Each of the 6 films that contain tungsten below appears with its work function, mean nearest-neighbour distance and surface energy. The values come from calculations with WC in SIESTA 5.4.2.

| crystal | crystal structure | film | work function (eV) | mean nearest-neighbour distance (Å) | surface energy (J/m²) |
|---|---|---|---|---|---|
| NbW(100) | Cmmm | 11.2 Å | 3.293 | 2.7078 | 3.777 |
| HfWO4(010) | Pmmm | 17.1 Å | 3.351 | 1.9979 | 1.234 |
| WO2(100) | rutile | 7.5 Å | 5.874 | 1.9418 | 1.936 |
| TiWO4(100) | Pmma | 3.9 Å | 4.409 | 1.8570 | 0.779 |
| W3Mo2Si10(010) | Fmmm | 7.8 Å | 4.447 | 2.5516 | 2.700 |
| AgW2(001) | Fmmm | 20.8 Å | 5.507 | 2.7056 | 4.198 |

AgW2(001) has the highest surface energy in the table, 4.198 J/m², and TiWO4(100) the lowest, 0.779 J/m². The mean nearest-neighbour distance and the surface energy mostly rise together in this table. Compare NbW(100) with AgW2(001): the mean nearest-neighbour distance of NbW(100), 2.7078 Å, exceeds that of AgW2(001), 2.7056 Å, yet the surface energy of NbW(100), 3.777 J/m², is lower than the 4.198 J/m² of AgW2(001). Averaged over the 3 crystals that contain oxygen, the surface energy comes to 1.316 J/m², compared with 3.558 J/m² for the rest.